**Computed band gaps across crystals that contain germanium**

For this table we calculated the band gaps of 10 crystals that contain germanium, using mBJ as implemented in VASP. Structure relaxation was done in an earlier step, using PBEsol. The mean atomic mass is not a calculated result. It follows directly from the formula.

```
crystal,structure,mean atomic mass (u),band gap (eV)
Ti3GeN4O2,P1,30.43,2.99
GeSiC2,P-4m2,31.18,2.34
SiGeSn2O8,Cmm2,38.84,3.07
SiGeSn2O8,P1,38.84,4.07
ZnGeN2,Pmn2_1,41.51,0.85
HfSiGeSnO8,Pmmm,43.83,3.19
HfGe2N4,R3m,54.25,2.08
Ge2Sn2Te3Se,Cm,105.56,0.48
GeSb2Te4,I-4m2,118.08,0.00
GeBiSbTe4,I-4m2,130.54,0.00
```

Crystals with a higher mean atomic mass tend to have a smaller band gap, though not in every case. An example that goes the other way: the mean atomic mass of HfSiGeSnO8 (43.83 u) is higher than that of GeSiC2 (31.18 u), and still HfSiGeSnO8 has a larger band gap, 3.19 eV compared with 2.34 eV. Averaged over the 3 crystals that contain tellurium, the band gap is 0.16 eV. For the remaining crystals it is 2.66 eV.